**Effective electron mass and effective hole mass of crystals of space group P1**

Below are effective electron mass and effective hole mass for 9 crystals of space group P1. These are calculated values, obtained with PBEsol in SIESTA. The crystal structures were relaxed beforehand with r2SCAN. The mean atomic mass needs no calculation. It is fixed by the formula.

| crystal | electron mass (mₑ) | mean atomic mass (u) | hole mass (mₑ) |
|---|---|---|---|
| Cs4Te3Se3 | 0.51 | 115.14 | 1.322 |
| Zn3Cd3Te4SeS | 0.07 | 96.23 | 0.162 |
| Zn2Ge2SbAsP2 | 0.05 | 66.83 | 0.103 |
| Zn2Si2SbAsP2 | 0.23 | 55.70 | 0.184 |
| Mg4Ga2Ag2Se3S5 | 0.18 | 53.10 | 1.211 |
| Hf3Si6Ge3N16 | 0.50 | 40.93 | 2.177 |
| Sc3Al2InN6 | 0.49 | 32.31 | 0.575 |
| Li4AlGa3O8 | 0.42 | 24.49 | 1.226 |
| Li4Al3GaO8 | 0.46 | 19.15 | 3.342 |

Of all crystals listed, Li4Al3GaO8 has the largest effective hole mass (3.342 mₑ) and Zn2Ge2SbAsP2 the smallest (0.103 mₑ). In most cases, the crystal with the larger effective electron mass also has the larger effective hole mass. Compare Cs4Te3Se3 with Li4Al3GaO8. The effective electron mass is 0.51 mₑ for Cs4Te3Se3 and 0.46 mₑ for Li4Al3GaO8. The effective hole mass is 1.322 mₑ for Cs4Te3Se3 and 3.342 mₑ for Li4Al3GaO8, so Cs4Te3Se3 has the smaller effective hole mass despite its larger effective electron mass. Splitting the table, the 3 crystals that contain zinc average 0.150 mₑ in effective hole mass. The others average 1.642 mₑ.